Computed elastic constant C12, mean nearest-neighbour distance and elastic constant C11 for a set of crystals that contain arsenic

This section turns to 10 crystals that contain arsenic, whose elastic constant C12, mean nearest-neighbour distance and elastic constant C11 were computed with SevenNet-0 as implemented in SevenNet and are listed in the table that follows.

\begin{tabular}{lrrr}
\hline
crystal & C12 (GPa) & mean nearest-neighbour distance (Å) & C11 (GPa) \\
\hline
In7As6P (R3m) & 31 & 2.6518 & 68 \\
Al6Sb5As (P3m1) & 38 & 2.6347 & 78 \\
In6AsP5 (P-4m2) & 33 & 2.5852 & 98 \\
Al3Sb2As (P3m1) & 38 & 2.5748 & 81 \\
GdMn2AlAs (I4mm) & 97 & 2.5467 & 104 \\
Zn6As3P (R-3m) & 54 & 2.5051 & 85 \\
GaAs (zinc blende) & 45 & 2.4904 & 85 \\
Al3Ga2As5 (R3m) & 44 & 2.4793 & 110 \\
MgSiAs2 (I-42d) & 52 & 2.4490 & 81 \\
CoNiAsP (P-3m1) & 194 & 2.3234 & 237 \\
\hline
\end{tabular}

- The mean nearest-neighbour distance and the elastic constant C12 tend to run in opposite directions here: a larger mean nearest-neighbour distance usually goes together with a lower elastic constant C12.
- An exception can be seen in GdMn2AlAs compared with Al3Ga2As5, since GdMn2AlAs has a larger mean nearest-neighbour distance (2.5467 Å as opposed to 2.4793 Å) but a higher elastic constant C12 (97 GPa as opposed to 44 GPa).
- Within this set, In7As6P has the largest mean nearest-neighbour distance, at 2.6518 Å, whereas CoNiAsP has the smallest mean nearest-neighbour distance, at 2.3234 Å.